The table lists the mean nearest-neighbour distance, density and band gap of 18 crystals of space group Pnma, as calculated with rev-vdW-DF2 in CP2K 2026.2. The column of mean atomic masses is taken from the formulas and does not stem from the calculations.

```json
[
  {"crystal": "IrGe", "mean nearest-neighbour distance (Å)": 2.508, "density (g/cm³)": 13.63, "band gap (eV)": 0.0, "mean atomic mass (u)": 132},
  {"crystal": "HfSi", "mean nearest-neighbour distance (Å)": 2.586, "density (g/cm³)": 10.08, "band gap (eV)": 0.0, "mean atomic mass (u)": 103},
  {"crystal": "RuGe", "mean nearest-neighbour distance (Å)": 2.507, "density (g/cm³)": 9.51, "band gap (eV)": 0.0, "mean atomic mass (u)": 87},
  {"crystal": "PdSn", "mean nearest-neighbour distance (Å)": 2.713, "density (g/cm³)": 9.17, "band gap (eV)": 0.0, "mean atomic mass (u)": 113},
  {"crystal": "PbF2", "mean nearest-neighbour distance (Å)": 2.456, "density (g/cm³)": 8.17, "band gap (eV)": 4.3, "mean atomic mass (u)": 82},
  {"crystal": "NiGe", "mean nearest-neighbour distance (Å)": 2.352, "density (g/cm³)": 7.84, "band gap (eV)": 0.0, "mean atomic mass (u)": 66},
  {"crystal": "BiSeI", "mean nearest-neighbour distance (Å)": 2.952, "density (g/cm³)": 6.72, "band gap (eV)": 1.4, "mean atomic mass (u)": 138},
  {"crystal": "GeTe", "mean nearest-neighbour distance (Å)": 2.906, "density (g/cm³)": 5.81, "band gap (eV)": 0.6, "mean atomic mass (u)": 100},
  {"crystal": "Sb2Se3", "mean nearest-neighbour distance (Å)": 2.727, "density (g/cm³)": 5.60, "band gap (eV)": 0.8, "mean atomic mass (u)": 96},
  {"crystal": "SrZrO3", "mean nearest-neighbour distance (Å)": 2.197, "density (g/cm³)": 5.33, "band gap (eV)": 3.7, "mean atomic mass (u)": 45},
  {"crystal": "Sc2Se3", "mean nearest-neighbour distance (Å)": 2.753, "density (g/cm³)": 5.13, "band gap (eV)": 0.2, "mean atomic mass (u)": 65},
  {"crystal": "SbSI", "mean nearest-neighbour distance (Å)": 2.743, "density (g/cm³)": 5.09, "band gap (eV)": 1.5, "mean atomic mass (u)": 94},
  {"crystal": "PbH3F", "mean nearest-neighbour distance (Å)": 1.877, "density (g/cm³)": 4.71, "band gap (eV)": 4.2, "mean atomic mass (u)": 46},
  {"crystal": "Ga2Se3", "mean nearest-neighbour distance (Å)": 2.441, "density (g/cm³)": 4.70, "band gap (eV)": 0.9, "mean atomic mass (u)": 75},
  {"crystal": "Ba2CdS3", "mean nearest-neighbour distance (Å)": 2.777, "density (g/cm³)": 4.65, "band gap (eV)": 2.0, "mean atomic mass (u)": 81},
  {"crystal": "MoO3", "mean nearest-neighbour distance (Å)": 1.778, "density (g/cm³)": 4.65, "band gap (eV)": 1.7, "mean atomic mass (u)": 36},
  {"crystal": "CsSnBr3", "mean nearest-neighbour distance (Å)": 3.093, "density (g/cm³)": 4.37, "band gap (eV)": 2.4, "mean atomic mass (u)": 98},
  {"crystal": "CsSnCl3", "mean nearest-neighbour distance (Å)": 2.918, "density (g/cm³)": 3.64, "band gap (eV)": 2.7, "mean atomic mass (u)": 72}
]
```

Crystals with a larger band gap tend to have a lower density. Against this trend, the density of PbF2 (8.17 g/cm³) is higher than that of Ga2Se3 (4.70 g/cm³), even though the band gap of PbF2 (4.3 eV) is larger than that of Ga2Se3 (0.9 eV). The mean band gap amounts to 0.1 eV among the 4 crystals that contain germanium and to 1.8 eV among the rest.